The following table summarises calculated minimum direct gap and volume per atom for 9 crystals of four elements, obtained with r2SCAN+D3(BJ) in the unnamed plane-wave code.

| crystal | minimum direct gap (eV) | volume per atom (Å³) |
|---|---|---|
| AlGa2In3N6 (Cm) | 1.1 | 13.1 |
| Ba2TaAlO6 (Fm-3m) | 4.2 | 12.6 |
| Ga2InAs2P (P3m1) | 0.6 | 23.4 |
| NaZr2HO5 (Cm) | 3.8 | 12.7 |
| In3TeSeS (Cm) | 0.9 | 31.2 |
| ZnAg2SiS4 (Pmn2_1) | 1.9 | 20.4 |
| Ag2GeTeS2 (Imm2) | 0.4 | 24.8 |
| KSn2BiO6 (C2/m) | 2.5 | 17.8 |
| H2C5S2N2 (P2_1/c) | 1.7 | 12.8 |

At 31.2 Å³, the volume per atom of In3TeSeS is largest among these crystals, and at 12.6 Å³, that of Ba2TaAlO6 is smallest. The minimum direct gap and the volume per atom broadly move in opposite directions. Where the minimum direct gap is larger, the volume per atom is usually smaller.

The trend does not hold for every pair. For ZnAg2SiS4 the minimum direct gap is 1.9 eV, larger than the 1.1 eV of AlGa2In3N6, but the volume per atom of ZnAg2SiS4 is 20.4 Å³, which is larger than the 13.1 Å³ found for AlGa2In3N6. Taking the 3 crystals that contain oxygen as one group, their mean volume per atom comes to 14.4 Å³, against 20.9 Å³ for all other crystals in the table.